## Crystals that contain tellurium: effective hole mass and band gap

This table covers 7 crystals that contain tellurium. It shows effective hole mass and band gap. These were computed with SCAN, using GPAW 26.7.0. Geometry: relaxed with r2SCAN+D3(BJ) before the calculations shown here. Note on the mass column: it is taken from the formula, not from the calculations.

| crystal | mean atomic mass (u) | hole mass (mₑ) | band gap (eV) |
|---|---|---|---|
| InTe (P-6m2) | 121.2 | 0.15 | 0.55 |
| Ga2TeSe (P6_3mc) | 86.5 | 0.27 | 0.82 |
| GaIn3TeSeS2 (P3m1) | 85.6 | 0.28 | 0.89 |
| GaIn3Te2S2 (P3m1) | 91.7 | 0.34 | 0.76 |
| GaTeCl (Pnnm) | 77.6 | 0.36 | 2.49 |
| Ga2TeS (R3m) | 74.8 | 0.42 | 0.92 |
| WMoTe2S2 (Cm) | 99.9 | 1.45 | 1.03 |

The largest effective hole mass in the table belongs to WMoTe2S2. The smallest belongs to InTe. There is a tendency here. A larger band gap mostly means a larger effective hole mass. Compare Ga2TeSe with GaIn3Te2S2. Ga2TeSe has the larger band gap: 0.82 eV against 0.76 eV. Its effective hole mass is smaller, though: 0.27 mₑ against 0.34 mₑ. Group the crystals. 3 of them contain indium, with a mean effective hole mass of 0.26 mₑ. The others give a mean of 0.62 mₑ.